## Results for crystals that contain aluminium: volume per atom and density

Below are the volume per atom and density of 13 crystals that contain aluminium. They were calculated with GPAW 26.7.0, using PBE. The mean atomic mass followed from the formula and was not part of the calculated results.

```
crystal,volume per atom (Å³),density (g/cm³),mean atomic mass (u)
Al2RhRu (P2/m),13.57,7.888,64.5
AlTlCdTe4 (I-4),35.37,5.729,122.0
TaAlSi2O8 (I-4m2),10.05,5.401,32.7
AlGaIn2Sb4 (Pm),33.01,5.114,101.7
AlIn3SbAs3 (Amm2),29.47,5.057,89.7
LiAl2Rh (Heusler),13.84,4.913,41.0
CsAlO2 (Fd-3m),17.45,4.566,48.0
Al3Ni (I4/mmm),14.26,4.064,34.9
Al12W (Im-3),16.84,3.851,39.0
TaAl12 (Im-3),17.34,3.718,38.8
AlB3N4 (Amm2),7.15,3.351,14.4
Al7Sb2As2P3 (P1),23.98,3.339,48.2
AlB2P3 (R32),17.84,2.195,23.6
```

- Of all entries, the volume per atom of AlTlCdTe4 was largest (35.37 Å³), and that of AlB3N4 was smallest (7.15 Å³).
- A larger volume per atom generally went together with a higher mean atomic mass.
- Against this tendency, the mean atomic mass of AlB2P3 (23.6 u) was lower than that of Al2RhRu (64.5 u), even though its volume per atom was larger (17.84 Å³ against 13.57 Å³).
- Of the entries, 3 contain antimony. Their mean volume per atom was 28.82 Å³, compared with 16.37 Å³ for the others.